## Computed formation energy and Debye temperature of crystals that contain molybdenum

The values of formation energy and Debye temperature below were calculated, not measured. They cover 8 crystals that contain molybdenum and were obtained with SevenNet-0 in SevenNet 0.13.0.

| crystal | formation energy (eV/atom) | elastic Debye temperature (K) |
|---|---|---|
| ZrHf3Mo2N6 (R3) | -1.10 | 437 |
| CrMoN2 (Pmm2) | -0.41 | 556 |
| Nb2Fe3Mo (R-3m) | -0.14 | 357 |
| TaNbMo4 (F-43m) | -0.11 | 209 |
| ZrMo3N4 (P-3m1) | -0.67 | 560 |
| TaWMo2 (Heusler) | -0.23 | 237 |
| Nb3Pt2Mo3 (R32) | -0.38 | 247 |
| ZrHf3WMoN6 (R3) | -1.06 | 429 |

The highest Debye temperature belongs to ZrMo3N4. The lowest belongs to TaNbMo4. Where the Debye temperature is higher, the formation energy is usually lower. CrMoN2 and ZrHf3WMoN6 go against the tendency. The Debye temperature is higher for CrMoN2, at 556 K against 429 K. Its formation energy is still higher, at -0.41 eV/atom against -1.06 eV/atom. ZrMo3N4 and ZrHf3Mo2N6 form one more exception. ZrMo3N4 has the higher Debye temperature of the two, 560 K against 437 K. Its formation energy is higher all the same, -0.67 eV/atom against -1.10 eV/atom. Averaged over the 4 crystals that contain nitrogen, the Debye temperature is 496 K. The remaining crystals give 262 K.